The table lists 10 point defects in crystals that contain mercury. For each one it gives the change in volume per atom and distance to the site's neighbours. All values were calculated with PBEsol in CP2K 2026.2.

```
crystal       crystal structure                                         defect  change in volume (%)  mean distance to neighbours (Å)
CdHgTeSe                   P3m1                     Cu-doped, cell of 36 atoms                  −2.0                           2.5255
CdHg2Te3                     C2                                       16.7% Bi                  −1.3                           2.8838
CdHg5Te6                     P1                                       8.33% Bi                  −1.0                           2.9597
Cd3Hg3Te4Se2                 Cm                     Sb-doped, cell of 24 atoms                   1.2                           2.7649
HgZnTe2                     R3m                     Ga-doped, cell of 28 atoms                   1.3                           2.7897
HgTe                zinc blende                                        6.25% I                   1.7                           3.1334
CdHgS2                   P6_3mc                     Te-doped, cell of 32 atoms                   2.1                           2.7671
ZnHgSeS                    Pmm2  25% Cl, +3% biaxial strain in the (001) plane                   2.3                           2.7456
HgS                 zinc blende                                       12.5% Cl                   3.7                           2.8454
Cd3Hg3SeS5                 P3m1                                         20% Bi                   5.9                           2.9322
```

Does the distance to the site's neighbours follow the change in volume per atom here? Not in any clear way. The distance to the site's neighbours ranges from 2.5255 Å for Cu-doped CdHgTeSe up to 3.1334 Å for HgTe with 6.25% I. Split the table in two. The 4 crystals that contain selenium average 2.7420 Å in distance to the site's neighbours, the rest 2.8965 Å.